Calculated electron affinity, mean nearest-neighbour distance, band gap and surface energy of films that contain tellurium

For each of 7 films that contain tellurium the table gives electron affinity, mean nearest-neighbour distance, band gap and surface energy from PBE calculations run in Quantum ESPRESSO.

| crystal | crystal structure | film | electron affinity (eV) | mean nearest-neighbour distance (Å) | band gap (eV) | surface energy (J/m²) |
|---|---|---|---|---|---|---|
| BeCdHgTe3(11-20) | P3m1 | 6.7 Å | 3.92 | 2.6212 | 1.331 | 0.13 |
| Cd2HgTe2Se(100) | I-4m2 | 4.6 Å | 3.79 | 2.7076 | 1.472 | 0.14 |
| ZnCdTe2(100) | Pmn2_1 | 9.0 Å | 3.67 | 2.6823 | 1.729 | 0.16 |
| ZnCdHgTe3(010) | Cm | 9.2 Å | 4.05 | 2.7078 | 1.113 | 0.16 |
| Cd3Te2S(100) | I-4m2 | 4.5 Å | 3.74 | 2.6442 | 1.597 | 0.18 |
| Pb3Te2S(10-10) | P-3m1 | 11.7 Å | 4.15 | 2.9999 | 0.416 | 0.33 |
| Pb4TeS3(100) | C2/m | 21.3 Å | 4.39 | 2.8644 | 0.738 | 0.35 |

Of all entries, ZnCdTe2(100) reaches the largest band gap, 1.729 eV, while Pb3Te2S(10-10) has the smallest band gap, 0.416 eV. On the whole, the electron affinity is smaller for crystals whose band gap is larger.

Not every pair fits. Although the band gap of Pb4TeS3(100) is larger than that of Pb3Te2S(10-10) (0.738 eV, 0.416 eV), its electron affinity, 4.39 eV, is larger than the 4.15 eV of Pb3Te2S(10-10). The 3 crystals that contain sulfur have a mean band gap of 0.917 eV, the others one of 1.411 eV.